**Point defects in crystals that contain arsenic: change in volume per atom and distance to the site's neighbours**

The following table gives the change in volume per atom and distance to the site's neighbours of 18 point defects in crystals that contain arsenic, as calculated with LDA in GPAW 26.7.0.

| crystal | crystal structure | defect | change in volume (%) | mean distance to neighbours (Å) |
|---|---|---|---|---|
| AlGaInAs3 | Pmm2 | Ge-doped, cell of 24 atoms | 1.33 | 2.48 |
| In2AsP | P-4m2 | 25% Pb | 6.13 | 2.67 |
| BeGeAs2 | R3m | P-doped, cell of 28 atoms | −0.88 | 2.32 |
| Ga3In3As5P | Pmm2 | 20% S | 0.48 | 2.53 |
| AlIn5As6 | P3m1 | Pb-doped, cell of 36 atoms | 1.23 | 2.72 |
| GaAs | Pa-3 | Sn-doped, cell of 32 atoms | 1.04 | 2.59 |
| Cd2AsBr | R3m | In-doped, cell of 28 atoms | 0.83 | 2.55 |
| ScAl2InAs4 | P3m1 | 25% Hg | 1.98 | 2.59 |
| B2SbAs | R3m | Zn-doped, cell of 28 atoms | 3.01 | 2.36 |
| GaInSbAs | P3m1 | Ge-doped, cell of 36 atoms | −0.36 | 2.52 |
| In2SbAs | P-4m2 | 25% Sn | 2.44 | 2.66 |
| AlGa2AsP2 | P3m1 | S-doped, cell of 24 atoms | 0.51 | 2.44 |
| Al2In2As3P | Pm | 25% Pb | 2.58 | 2.74 |
| ZnGeAs2 | I-42d | 25% Cu | −1.46 | 2.32 |
| Ga5InSb3As3 | P3m1 | S-doped, cell of 36 atoms | −1.23 | 2.45 |
| BAs | P6_3/mmc | Si-doped, cell of 48 atoms | −1.32 | 1.93 |
| AlGaIn4As6 | P3m1 | Sn-doped, cell of 36 atoms | 0.81 | 2.61 |
| Ga5SbAs4 | R3m | Ge-doped, cell of 30 atoms | −0.54 | 2.41 |

The change in volume per atom and the distance to the site's neighbours tended to rise together: where the change in volume per atom was larger, the distance to the site's neighbours was usually larger as well. An exception to this tendency was Zn-doped B2SbAs: its change in volume per atom was larger than that of Sn-doped AlGaIn4As6 (3.01 % against 0.81 %), yet its distance to the site's neighbours was smaller (2.36 Å against 2.61 Å).